In the table below are the maximum zone-centre phonon frequency without LO shift, density and minimum optical phonon frequency of 10 crystals of space group Fm-3m. These values were not taken from elsewhere but calculated by us with PET-OMat-S in UPET 0.3.1.

| crystal | max. phonon at Γ, no LO shift (cm⁻¹) | density (g/cm³) | min. optical phonon at Γ (cm⁻¹) |
|---|---|---|---|
| Au7Mo | 154 | 17.1 | 53.8 |
| CrMoSe6 | 245 | 4.5 | -181.7 |
| Mo3Si | 287 | 8.8 | 150.7 |
| Ag2PtCl6 | 353 | 4.8 | -116.5 |
| Zn3WS6 | 444 | 4.4 | -203.2 |
| Mn8N | 580 | 7.9 | 110.0 |
| La2TiBiO6 | 742 | 7.0 | -232.5 |
| La2AlFeO6 | 743 | 6.8 | -158.6 |
| Y2AlFeO6 | 905 | 5.6 | -303.4 |
| Sc2AlFeO6 | 955 | 4.5 | -383.6 |

- The minimum optical phonon frequency ranges from -383.6 cm⁻¹ for Sc2AlFeO6 up to 150.7 cm⁻¹ for Mo3Si.
- Looking across the table, the minimum optical phonon frequency and the maximum zone-centre phonon frequency without LO shift mostly move in opposite directions, so that a higher minimum optical phonon frequency usually comes with a lower maximum zone-centre phonon frequency without LO shift.
- Against this trend, Mn8N combines a higher minimum optical phonon frequency than CrMoSe6 (110.0 cm⁻¹ versus -181.7 cm⁻¹) with a maximum zone-centre phonon frequency without LO shift that is higher (580 cm⁻¹ versus 245 cm⁻¹).

In the phonon table below, a negative frequency stands for an imaginary one, which means the structure is not stable in this form.